**A survey of iron-doped crystals that contain silicon by calculated change in volume per atom, distance to the site's neighbours and gap between filled and empty levels**

Calculations with PBEsol in the unnamed code supply the change in volume per atom, distance to the site's neighbours and gap between filled and empty levels of the 13 iron-doped crystals that contain silicon gathered in the following table.

```
crystal	crystal structure	defect	change in volume (%)	mean distance to neighbours (Å)	gap between filled and empty levels (eV)
HfSiO4	P2_1	Fe-doped, cell of 24 atoms	3.74	1.764	1.207
In2Si2O7	C2/m	Fe-doped, cell of 44 atoms	1.09	1.796	0.750
Ni2SiO4	spinel	Fe-doped, cell of 28 atoms	0.80	2.075	0.000
Al2SiGeO7	Cm	Fe-doped, cell of 44 atoms	0.74	1.759	0.618
SiO2	I-42d	Fe-doped, cell of 24 atoms	0.53	1.759	0.748
Si2GeSnO8	C2	Fe-doped, cell of 48 atoms	0.14	1.765	0.733
Cu2SiS3	Cc	Fe-doped, cell of 36 atoms	0.12	2.217	0.000
SiC	zinc blende	Fe-doped, cell of 54 atoms	0.03	1.883	0.044
BaSi2	Pnma	Fe-doped, cell of 48 atoms	-0.36	2.382	0.227
Si3Ge4Sn	I2_12_12_1	Fe-doped, cell of 32 atoms	-0.66	2.326	0.000
Si	Cmcm	Fe-doped, cell of 36 atoms	-0.79	2.242	0.124
CdSiP2	I-42d	Fe-doped, cell of 40 atoms	-1.48	2.323	0.028
Co3IrSi4	R3	Fe-doped, cell of 32 atoms	-1.52	2.527	0.000
```

A larger distance to the site's neighbours is, for the most part, accompanied by a smaller change in volume per atom. For Fe-doped In2Si2O7, the distance to the site's neighbours of 1.796 Å exceeds the 1.759 Å of Fe-doped SiO2, yet its change in volume per atom is larger, 1.09 % against 0.53 %, contrary to the trend. At the top of the range in change in volume per atom stands Fe-doped HfSiO4 with 3.74 %, while Fe-doped Co3IrSi4, with -1.52 %, sits at the bottom. The 6 crystals that contain oxygen have a mean change in volume per atom of 1.17 %, the others one of -0.67 %.